The table that follows gathers 9 crystals that contain tin together with their degree of spin polarisation near the Fermi level, formation energy, density of states near the Fermi level and maximum atomic spin moment. The values are not measured but calculated, with PBEsol as implemented in VASP.

| crystal | structure | degree of spin polarisation (%) | formation energy (eV/atom) | DOS within 0.2 eV of the Fermi level (states/eV per atom) | max. spin moment of an atom (μB) |
|---|---|---|---|---|---|
| Sc2CoSnO6 | P-6m2 | 48.63 | −2.311 | 0.2 | 2.67 |
| HfRuSn2O6 | P4/mmm | 6.87 | −1.721 | 0.4 | 0.71 |
| Ce3Sn | Cu3Au type | 35.10 | −0.386 | 3.0 | 0.56 |
| Pt2Re2SnSb | R3m | 0.04 | 0.620 | 1.1 | 1.39 |
| RuSnPb2O6 | C2/m | 92.61 | −1.233 | 0.4 | 1.29 |
| V4GeSnC4 | Imm2 | 14.93 | 0.456 | 0.7 | 1.29 |
| GdSn3 | Cu3Au type | 27.74 | −0.573 | 0.7 | 6.69 |
| Ru4GeSn | P-6m2 | 27.55 | 0.205 | 1.4 | 0.49 |
| MnPt2Sn | Heusler | 23.73 | −0.317 | 0.5 | 3.77 |

The highest density of states near the Fermi level in the table belongs to Ce3Sn and the lowest to Sc2CoSnO6. I find that density of states near the Fermi level and formation energy tend to rise together: where the density of states near the Fermi level is higher, the formation energy is usually higher as well. I note an exception in Ce3Sn and V4GeSnC4. Although Ce3Sn has a higher density of states near the Fermi level (3.0 states/eV per atom) than V4GeSnC4 (0.7 states/eV per atom), its formation energy of −0.386 eV/atom is lower than the 0.456 eV/atom found for V4GeSnC4. I have separated the 3 crystals that contain oxygen from the rest. Their mean density of states near the Fermi level is 0.3 states/eV per atom, against 1.2 states/eV per atom for the others.